**Calculated density and mean nearest-neighbour distance for crystals of space group P-3c1**

The table lists the density and mean nearest-neighbour distance of 8 crystals of space group P-3c1, calculated with MACE-MPA-0 in MACE. The mean atomic mass is obtained from the formula alone and is not an outcome of the calculations.

```
crystal     density (g/cm³)  mean nearest-neighbour distance (Å)  mean atomic mass (u)
CaAl2Si2O8            2.678                                 1.71                  21.4
CaGa2Si2O8            3.358                                 1.72                  28.0
MgSc2Si2O8            2.849                                 1.73                  23.0
CaIn2Si2O8            3.783                                 1.76                  34.9
Mg4As2O9              4.246                                 1.90                  26.1
Ta2Fe4O9              6.820                                 2.02                  48.6
LuF3                  8.768                                 2.25                  58.0
Mg4Ta2S9              4.067                                 2.45                  49.8
```

- Mg4Ta2S9 has the largest mean nearest-neighbour distance in the table (2.45 Å). The smallest mean nearest-neighbour distance is found for CaAl2Si2O8 (1.71 Å).
- As a rule, a higher mean atomic mass goes with a larger mean nearest-neighbour distance, though not in every case.
- The tendency does not hold for CaGa2Si2O8 and MgSc2Si2O8. The mean atomic mass of CaGa2Si2O8, 28.0 u, is higher than that of MgSc2Si2O8, 23.0 u, but its mean nearest-neighbour distance, 1.72 Å, is smaller than the 1.73 Å of MgSc2Si2O8.
- In the series CaAl2Si2O8 1.71 Å, CaGa2Si2O8 1.72 Å, CaIn2Si2O8 1.76 Å, one element is replaced at each step by the next element down its group, and the mean nearest-neighbour distance increases every time.